# Surface energy and work function across films with (010) faces

The table below covers 12 films with (010) faces. The surface energy and work function in it were calculated with PBEsol, using GPAW 26.7.0.

<table>
<tr><th>crystal</th><th>crystal structure</th><th>film</th><th>surface energy (J/m²)</th><th>work function (eV)</th></tr>
<tr><td>Ca2ZnAg(010)</td><td>Amm2</td><td>8.1 Å</td><td>0.75</td><td>3.17</td></tr>
<tr><td>ZrTe(010)</td><td>Pnma</td><td>9.3 Å</td><td>1.15</td><td>3.72</td></tr>
<tr><td>OsSe2(010)</td><td>Pnnm</td><td>14.9 Å</td><td>1.41</td><td>4.96</td></tr>
<tr><td>PdPtTe4(010)</td><td>P2_1/c</td><td>9.9 Å</td><td>0.42</td><td>4.51</td></tr>
<tr><td>HfTaSi(010)</td><td>Pnma</td><td>5.4 Å</td><td>2.84</td><td>3.85</td></tr>
<tr><td>AlBAsN(010)</td><td>Cm</td><td>3.9 Å</td><td>1.65</td><td>4.25</td></tr>
<tr><td>InSn(010)</td><td>C2/m</td><td>4.9 Å</td><td>0.49</td><td>4.20</td></tr>
<tr><td>Pt3Se4S2(010)</td><td>C2/m</td><td>22.2 Å</td><td>1.21</td><td>5.14</td></tr>
<tr><td>NbTe2(010)</td><td>C2/m</td><td>3.6 Å</td><td>0.67</td><td>4.96</td></tr>
<tr><td>Al2Ga3Sb4As(010)</td><td>Cm</td><td>6.4 Å</td><td>0.62</td><td>4.88</td></tr>
<tr><td>Nb2AsP(010)</td><td>Imm2</td><td>6.8 Å</td><td>2.69</td><td>4.66</td></tr>
<tr><td>ZrPtSi2(010)</td><td>Pmc2_1</td><td>13.8 Å</td><td>2.53</td><td>3.07</td></tr>
</table>

Knowing the surface energy of a crystal in this table doesn't really tell you much about its work function.